Table of minimum direct gap, density and lattice parameter a: crystals of space group F-43m that contain oxygen

We calculated the minimum direct gap, density and lattice parameter a of 16 crystals of space group F-43m that contain oxygen with PBEsol, using GPAW 26.7.0. The results are collected in the table. The mean atomic mass in the table is not a result of the calculations. It follows directly from the formula.

```
crystal     minimum direct gap (eV)  density (g/cm³)  mean atomic mass (u)  a (Å)
KLaHfPbO6                      2.76            7.669                  66.0  8.298
BaSrZrHfO6                     3.38            6.873                  59.1  8.295
KBaNbPbO6                      1.56            6.737                  57.3  8.264
BaMgCdTeO6                     0.19            6.592                  49.8  7.945
KLaHfTiO6                      2.38            6.519                  50.0  7.989
SrHfMoO6                       1.36            6.102                  50.9  7.930
BaSrMgTeO6                     2.37            6.101                  47.3  8.014
KLaTiSnO6                      3.01            5.861                  44.1  7.933
BaNaCePO6                      1.39            5.669                  42.7  7.941
CaHfMoO6                       1.34            5.551                  45.6  7.890
BaNaCeNbO6                     2.21            5.478                  48.9  8.403
SrCaZrTiO6                     2.45            4.746                  36.3  7.978
BaSeO4                         3.44            4.291                  46.7  7.571
MgZnAl4O8                      4.37            4.038                  23.3  8.121
SrSeO4                         3.01            3.687                  38.4  7.461
ZnWO4                          5.17            3.385                  52.2  8.502
```

Crystals with a higher mean atomic mass mostly have a higher density as well. Compare ZnWO4 with KLaTiSnO6. The mean atomic mass of ZnWO4 is higher (52.2 u against 44.1 u), while its density is lower (3.385 g/cm³ against 5.861 g/cm³), contrary to the tendency. ZnWO4 has the heavier atoms and still the lower density. The volume per atom explains this fully: 25.607 Å³ for ZnWO4, against 12.482 Å³ for KLaTiSnO6. With density given by mean atomic mass over volume per atom, the volume difference wins. BaSrMgTeO6 and BaSeO4 have nearly the same mean atomic mass (47.3 u and 46.7 u) but clearly different density (6.101 g/cm³ and 4.291 g/cm³). The mean density is 6.697 g/cm³ for the 4 crystals that contain potassium and 5.209 g/cm³ for all others.